### Results for crystals that contain vanadium: volume per atom, density and bulk modulus

Using UPET with PET-OMat-S, we calculated the volume per atom, density and bulk modulus of 9 crystals that contain vanadium. The table summarizes the values.

| crystal | structure | volume per atom (Å³) | density (g/cm³) | bulk modulus (GPa) |
|---|---|---|---|---|
| Li6VBr2Cl6 | Fm-3m | 19.6 | 2.63 | 24 |
| Sc2NbVAl4Sb4 | C222 | 19.7 | 5.81 | 83 |
| ThV2H2 | P6/mmm | 13.0 | 8.59 | 96 |
| K2NbVO6 | P4/mmm | 12.5 | 4.24 | 166 |
| RbLaV2O6 | Fm-3m | 12.1 | 5.79 | 168 |
| VCr5Co4 | P4/mmm | 11.7 | 7.73 | 168 |
| TaNb2VO8 | Cmm2 | 12.1 | 6.23 | 180 |
| TiTa2VC4 | Pmmm | 10.5 | 10.04 | 284 |
| TaNbV2N4 | Pmm2 | 9.9 | 9.06 | 330 |

- In most cases, a larger volume per atom goes together with a lower bulk modulus.
- Comparing TaNb2VO8 with VCr5Co4 shows an exception. The volume per atom of TaNb2VO8 is larger (12.1 Å³ against 11.7 Å³), while its bulk modulus is higher (180 GPa against 168 GPa).
- The 3 crystals that contain tantalum have a mean bulk modulus of 265 GPa. For the others, the mean is 118 GPa.
- The bulk modulus ranges from 24 GPa for Li6VBr2Cl6 to 330 GPa for TaNbV2N4.